The table lists the effective electron mass, band gap and formation energy of 14 crystals that contain cadmium, calculated with PBEsol in VASP.

| crystal | structure | electron mass (mₑ) | band gap (eV) | formation energy (eV/atom) |
|---|---|---|---|---|
| Mg3Zn3Cd4Hg2S12 | P31m | 0.1 | 1.24 | -0.7690 |
| MgZnCdTeSe2 | Cmc2_1 | 0.1 | 1.07 | -0.7265 |
| NaCdBO3 | C2/c | 0.4 | 2.02 | -1.8456 |
| LiCdF3 | cubic perovskite | 0.5 | 2.42 | -2.0957 |
| CdAg2SiSe4 | Aem2 | 0.1 | 0.32 | -0.3162 |
| CaCdMo2O8 | I-4 | 1.1 | 2.67 | -2.2093 |
| Cd4Si2GeSnN8 | P1 | 0.2 | 1.06 | -0.3159 |
| ZrCdAu6Se4S2 | P1 | 0.2 | 0.36 | -0.2520 |
| Zn2Cd2TeSeS2 | P-42_1m | 0.1 | 0.79 | -0.5644 |
| MgZnCdO3 | Imm2 | 0.2 | 0.71 | -1.7168 |
| TiCdAs2 | R3m | 1.3 | 0.30 | -0.1206 |
| AlCdNO | Pmc2_1 | 0.2 | 0.77 | -1.3493 |
| ZnCd7S8 | P3m1 | 0.1 | 1.11 | -0.6305 |
| GaInCdSe4 | I-4 | 0.1 | 1.05 | -0.5634 |

The formation energy ranges from -2.2093 eV/atom for CaCdMo2O8 to -0.1206 eV/atom for TiCdAs2. A higher formation energy tends to go with a smaller band gap. Against this, Cd4Si2GeSnN8 has a higher formation energy than MgZnCdO3 (-0.3159 eV/atom against -1.7168 eV/atom) but a larger band gap (1.06 eV against 0.71 eV). The formation energy averages -1.7802 eV/atom among the 4 crystals that contain oxygen and -0.6354 eV/atom among the others.